## Calculated minimum direct gap and ionisation energy for sheets that contain tin

Using GPAW 26.7.0 at the HSE06@PBE level, we calculated the minimum direct gap and ionisation energy of 13 sheets that contain tin. The values are listed below. Before these calculations, all structures were relaxed using rev-vdW-DF2.

| crystal | form | minimum direct gap (eV) | ionisation energy (eV) |
|---|---|---|---|
| PtSnSe2S2 | single layer | 1.8 | 5.958 |
| SnSb2Te4 | parallel, Te over a deeper Te | 0.5 | 4.716 |
| SnAsSe3 | 2 layers | 1.1 | 5.414 |
| Sn2AsBr | 2 layers | 1.2 | 5.278 |
| MgSnO2 | 2 layers | 2.6 | 5.438 |
| SnBiSbTe4 | turned 180°, Te over Sb | 0.7 | 4.877 |
| CdSnP2S6 | 3 layers | 2.3 | 5.966 |
| PtSnSe4 | single layer | 1.8 | 6.021 |
| GeSnO2 | single layer | 3.0 | 6.235 |
| BaSn2PbF8 | single layer | 5.6 | 6.848 |
| CdSnCl4 | single layer | 4.4 | 7.341 |
| SnPbO2 | single layer | 3.5 | 5.333 |
| GeSnPCl | single layer | 1.8 | 5.813 |

The minimum direct gap and the ionisation energy broadly move together. A crystal with a larger minimum direct gap will usually have a higher ionisation energy, though not always. Compare SnPbO2 with PtSnSe4: SnPbO2 has the larger minimum direct gap (3.5 eV against 1.8 eV) but the lower ionisation energy (5.333 eV against 6.021 eV). At the top of the range for minimum direct gap is BaSn2PbF8, with 5.6 eV. At the bottom is SnSb2Te4, with 0.5 eV.